Table of degree of spin polarisation near the Fermi level, density of states near the Fermi level and Fermi velocity for crystals of space group R-3m

Each of the 10 crystals of space group R-3m in the table was calculated with PBEsol in SIESTA, and the columns give the resulting degree of spin polarisation near the Fermi level, density of states near the Fermi level and Fermi velocity. Before these calculations, all structures had been relaxed with PBE.

| crystal | degree of spin polarisation (%) | DOS within 0.2 eV of the Fermi level (states/eV per atom) | mean Fermi velocity (×10⁵ m/s) |
|---|---|---|---|
| MnCoS2 | 6.96 | 0.63 | 3.78 |
| NiPt | 69.13 | 1.56 | 3.17 |
| MnPd | 55.94 | 0.71 | 4.95 |
| FePd | 70.49 | 0.95 | 3.59 |
| NiPd | 79.47 | 1.69 | 2.76 |
| CoNiO2 | 98.35 | 0.68 | 1.31 |
| Co3Pd | 71.48 | 1.16 | 2.84 |
| HfCrC2 | 56.82 | 0.62 | 2.96 |
| CoRh | 30.86 | 1.50 | 3.44 |
| Al3Co | 21.32 | 0.51 | 5.13 |

Most crystals with a higher Fermi velocity show a lower degree of spin polarisation near the Fermi level, although the pattern is not strict. Against this tendency, FePd combines a higher Fermi velocity than HfCrC2 (3.59 ×10⁵ m/s against 2.96 ×10⁵ m/s) with a degree of spin polarisation near the Fermi level that is higher (70.49 % against 56.82 %). Of all entries, CoNiO2 has the highest degree of spin polarisation near the Fermi level, 98.35 %, and MnCoS2 the lowest, 6.96 %.